Calculations with GPAW 26.7.0 at the PBEsol level yielded the volumes per atom reported below for 11 crystals that contain indium. The mean atomic mass is not a calculated result but follows directly from the chemical formula.

```
crystal      structure  volume per atom (Å³)  mean atomic mass (u)
GaIn5Sb6          P3m1                  33.3                   115
GaIn3Te3S           P1                  26.1                   104
InTlP2          P4/mmm                  22.6                    95
In4B2Sb3As3         C2                  24.6                    89
In3As2P         P6_3mc                  27.1                    88
GaIn2P3         Cmc2_1                  23.6                    65
InCuO             Cmme                  16.8                    65
Y3InP4           Pm-3m                  21.9                    63
InCuO2            P3m1                  13.6                    53
AlInFe6C2        Fm-3m                  10.8                    50
ScInN2        I4_1/amd                  11.9                    47
```

Among the crystals in the table, GaIn5Sb6 has the largest volume per atom (33.3 Å³), whereas AlInFe6C2 has the smallest (10.8 Å³). Across the table, the volume per atom generally follows the mean atomic mass: where the mean atomic mass is higher, the volume per atom is usually larger too. This trend does not hold for every pair, however. Of InTlP2 and In3As2P, InTlP2 has the higher mean atomic mass (95 u against 88 u), yet its volume per atom (22.6 Å³) is smaller than that of In3As2P (27.1 Å³). Averaged over the 3 crystals that contain gallium, the volume per atom is 27.7 Å³, compared with 18.7 Å³ for the others.